## Computed ionisation energy, band gap and mean nearest-neighbour distance for a set of films that contain zinc

This table shows the ionisation energy, band gap and mean nearest-neighbour distance of 16 films that contain zinc. None of the values is measured: all were calculated in VASP 6.6.1 with PBEsol.

| crystal | crystal structure | film | ionisation energy (eV) | band gap (eV) | mean nearest-neighbour distance (Å) |
|---|---|---|---|---|---|
| ZnWO4(001) | P2/c | 9.9 Å | 7.81 | 2.867 | 1.85 |
| ZnSnO3(001) | C2/m | 22.6 Å | 7.78 | 1.679 | 1.97 |
| MgZn3S4(100) | Pmn2_1 | 3.8 Å | 6.36 | 3.191 | 2.26 |
| Zn3SeS2(11-20) | R3m | 7.7 Å | 6.00 | 2.417 | 2.29 |
| Zn2BeSeS2(11-20) | P3m1 | 7.5 Å | 5.94 | 2.647 | 2.19 |
| MgZnO2(010) | Cm | 6.5 Å | 5.71 | 2.105 | 1.91 |
| ZnCdTeSe(11-20) | R3m | 6.4 Å | 5.43 | 1.541 | 2.50 |
| MgZn2Te3(11-20) | P3m1 | 6.5 Å | 5.37 | 1.685 | 2.62 |
| ZnTe(11-20) | wurtzite | 8.5 Å | 5.36 | 2.120 | 2.58 |
| ZnSiN2(11-20) | R-3m | 8.5 Å | 5.34 | 1.333 | 1.84 |
| ZnP2(001) | P4_12_12 | 9.2 Å | 5.06 | 1.373 | 2.22 |
| Mg3ZnCd2O6(100) | – | 13 Å, Cd at the surface | 4.78 | 0.469 | 2.10 |
| KLiZnS2(100) | I-4m2 | 5.9 Å | 4.53 | 1.406 | 2.44 |
| Mg3ZnO4(11-20) | R-3m | 4.5 Å | 4.34 | 0.649 | 2.04 |
| Mg4ZnO5(100) | – | 13 Å, Mg at the surface | 4.31 | 0.194 | 2.00 |
| Ba2ZnO3(001) | C2/c | 12.4 Å | 4.16 | 2.420 | 2.16 |

Knowing the band gap of a crystal here tells us little about its mean nearest-neighbour distance. The mean nearest-neighbour distance of MgZn2Te3(11-20), 2.62 Å, is the largest in the table, while that of ZnSiN2(11-20), 1.84 Å, is the smallest. Although ZnSnO3(001) and MgZn2Te3(11-20) differ little in band gap (1.679 eV against 1.685 eV), their mean nearest-neighbour distances are clearly apart: 1.97 Å against 2.62 Å.